# Calculated density of states near the Fermi level and mean nearest-neighbour distance of crystals of space group I4/mcm

Below are the density of states near the Fermi level and mean nearest-neighbour distance of 16 crystals of space group I4/mcm. They come from r2SCAN calculations in GPAW 26.7.0.

```
crystal  DOS within 0.2 eV of the Fermi level (states/eV per atom)  mean nearest-neighbour distance (Å)
GaAgTe2                                                       0.12                                 2.81
CsAgF3                                                        0.21                                 2.33
Al2Cu                                                         0.32                                 2.51
GaHgTe2                                                       0.43                                 2.84
Ta2B                                                          0.43                                 2.46
PdPb2                                                         0.48                                 2.97
MnSi2                                                         0.50                                 2.40
InP                                                           0.52                                 2.72
W2B                                                           0.53                                 2.38
WAs2                                                          0.56                                 2.55
Mo2B                                                          0.66                                 2.38
Cr2B                                                          0.75                                 2.16
Mn2B                                                          0.75                                 2.11
Hf2Ni                                                         0.81                                 2.69
Ta2Ni                                                         0.86                                 2.56
Zr2Ni                                                         0.94                                 2.71
```

The density of states near the Fermi level ranges from 0.12 states/eV per atom for GaAgTe2 to 0.94 states/eV per atom for Zr2Ni. Density of states near the Fermi level and mean nearest-neighbour distance vary without a clear pattern across the table. For the 3 crystals that contain nickel, the density of states near the Fermi level averages 0.87 states/eV per atom. The remaining crystals average 0.48 states/eV per atom. Consider Cr2B 0.75 states/eV per atom, Mo2B 0.66 states/eV per atom, W2B 0.53 states/eV per atom. Here one element is replaced by the next one down its group. Each step lowers the density of states near the Fermi level.